# Lanthanum-doped crystals and their calculated distance to the site's neighbours and change in volume per atom

The table below lists the distance to the site's neighbours and change in volume per atom of 6 lanthanum-doped crystals, all calculated with CHGNet 0.3.0 in the chgnet package.

| crystal | crystal structure | defect | mean distance to neighbours (Å) | change in volume (%) |
|---|---|---|---|---|
| TiPtSn | half-Heusler | La-doped, cell of 24 atoms | 2.88 | 4.019 |
| CaF2 | fluorite | La-doped, cell of 24 atoms | 2.44 | 3.836 |
| MgZnO2 | P3m1 | La-doped, cell of 36 atoms | 2.28 | 3.239 |
| Hf3TiO8 | P-43m | La-doped, cell of 48 atoms | 2.24 | 2.523 |
| CaPdF6 | R-3 | La-doped, cell of 32 atoms | 2.36 | 1.038 |
| BaFe2As2 | I4/mmm | La-doped, cell of 25 atoms | 3.68 | -2.384 |

Knowing the distance to the site's neighbours of a crystal in this table tells us little about its change in volume per atom. The change in volume per atom ranges from -2.384 % for La-doped BaFe2As2 to 4.019 % for La-doped TiPtSn.